For 7 films that contain selenium we list here the band gap and electron affinity, which were obtained from calculations with r2SCAN, carried out in VASP. The crystal structures used here had been relaxed beforehand with LDA.

<table>
<tr><th>crystal</th><th>crystal structure</th><th>film</th><th>band gap (eV)</th><th>electron affinity (eV)</th></tr>
<tr><td>MgZnSe2(11-20)</td><td>R3m</td><td>4.0 Å</td><td>3.3</td><td>3.0</td></tr>
<tr><td>LiBSe2(11-20)</td><td>P3m1</td><td>8.8 Å</td><td>1.6</td><td>3.1</td></tr>
<tr><td>Pb5SeS4(110)</td><td>I4/mmm</td><td>11.8 Å</td><td>1.3</td><td>3.1</td></tr>
<tr><td>GaTlSe2(100)</td><td>I4/mcm</td><td>3.9 Å</td><td>1.2</td><td>4.5</td></tr>
<tr><td>Bi2Se3(100)</td><td>Pnma</td><td>17.5 Å</td><td>1.2</td><td>4.2</td></tr>
<tr><td>Sc2GeTe2Se2(100)</td><td>Imm2</td><td>8.3 Å</td><td>0.5</td><td>4.0</td></tr>
<tr><td>PbSe(110)</td><td>rock salt</td><td>10.7 Å</td><td>0.2</td><td>4.3</td></tr>
</table>

- Among these crystals the electron affinity is largest for GaTlSe2(100), at 4.5 eV, and smallest for MgZnSe2(11-20), at 3.0 eV.
- Comparing the band gap with the electron affinity, one finds that a larger band gap goes with a smaller electron affinity in most of the table.
- The tendency does not hold everywhere. Compared with Sc2GeTe2Se2(100), GaTlSe2(100) has the larger band gap (1.2 eV against 0.5 eV) but an electron affinity that is larger, 4.5 eV against 4.0 eV.